Band gaps of crystals of three elements

Listed here are 11 crystals of three elements together with their band gaps. The calculations used PBEsol0 as implemented in the unnamed code. The calculations start from structures already relaxed with r2SCAN. Unlike the other columns, the mean atomic mass needs no calculation beyond the formula.

| crystal | structure | band gap (eV) | mean atomic mass (u) |
|---|---|---|---|
| SrTiO3 | I4/mcm | 4.072 | 36.70 |
| SnPbO3 | Cmcm | 3.766 | 74.78 |
| GaInAs2 | Pmn2_1 | 1.205 | 83.60 |
| In2Ge2O7 | Fd-3m | 3.735 | 44.26 |
| Ca4P2O | I4/mmm | 2.681 | 34.04 |
| NbInO4 | Cmmm | 4.282 | 45.29 |
| NbAlO4 | P-4m2 | 4.338 | 30.65 |
| ScSbO4 | I-4 | 6.247 | 38.45 |
| CaSO4 | Cmcm | 8.726 | 22.69 |
| Zn2Cd3Te5 | R3m | 2.106 | 110.60 |
| LuNbO4 | P-4m2 | 3.734 | 55.31 |

As a rule, the entries with a higher mean atomic mass are those with a smaller band gap. The trend does not hold for NbInO4 and Ca4P2O. Although the mean atomic mass of NbInO4 is higher (45.29 u versus 34.04 u), its band gap is larger (4.282 eV versus 2.681 eV). The band gap is largest for CaSO4 and smallest for GaInAs2, at 8.726 eV and 1.205 eV respectively.